For 7 crystals of three elements we list here the maximum zone-centre phonon frequency without LO shift, mean nearest-neighbour distance, elastic constant C12 and elastic constant C11, which were obtained from calculations with MACE-MPA-0, carried out in MACE.

```
crystal                max. phonon at Γ, no LO shift (cm⁻¹)  mean nearest-neighbour distance (Å)  C12 (GPa)  C11 (GPa)
Al5As4P (I-4m2)                                       403.7                               2.4495       45.4     145.68
Ag2AuSn (F-43m)                                       109.6                               2.9381       76.4      66.31
TiAlMo (half-Heusler)                                 233.2                               2.6334       78.5      93.20
TiPdSi (P-62m)                                        346.4                               2.5240       87.9     222.94
MgCuO2 (P-6m2)                                        495.7                               2.0300      153.4     143.16
Ta2CoMo (Heusler)                                     229.6                               2.7229      179.9     369.16
TaIr2Mo5 (P-4m2)                                      211.7                               2.5541      193.2     437.68
```

A tendency can be seen between the two properties, in that a higher maximum zone-centre phonon frequency without LO shift usually comes with a smaller mean nearest-neighbour distance. The tendency does not hold everywhere. Compared with TaIr2Mo5, TiAlMo has the higher maximum zone-centre phonon frequency without LO shift (233.2 cm⁻¹ against 211.7 cm⁻¹) but a mean nearest-neighbour distance that is larger, 2.6334 Å against 2.5541 Å. Of the crystals listed, Ag2AuSn has the largest mean nearest-neighbour distance, 2.9381 Å, and MgCuO2 the smallest, at 2.0300 Å.